For 10 crystals of space group R-3m, the density and maximum atomic spin moment were calculated with PBEsol using the unnamed plane-wave code, and the results are collected in the table below.

| crystal | density (g/cm³) | max. spin moment of an atom (μB) |
|---|---|---|
| Tl4MoPbCl12 | 5.4 | 1.1 |
| TiBe3 | 3.1 | 0.6 |
| K4MoPbCl12 | 3.0 | 1.2 |
| FeCoRuGe | 9.8 | 2.9 |
| YFe3 | 7.5 | 2.0 |
| Th2Co17 | 10.4 | 1.6 |
| ThFe3 | 11.0 | 2.2 |
| Cs4MoPbCl12 | 3.8 | 1.2 |
| Rb4MoPbCl12 | 3.5 | 1.2 |
| Th2Fe17 | 9.7 | 2.3 |

As a rule, though not in every case, the density is higher where the maximum atomic spin moment is larger. For K4MoPbCl12 and Tl4MoPbCl12 the pattern is reversed: K4MoPbCl12 has the larger maximum atomic spin moment (1.2 μB vs 1.1 μB) but the lower density (3.0 g/cm³ vs 5.4 g/cm³).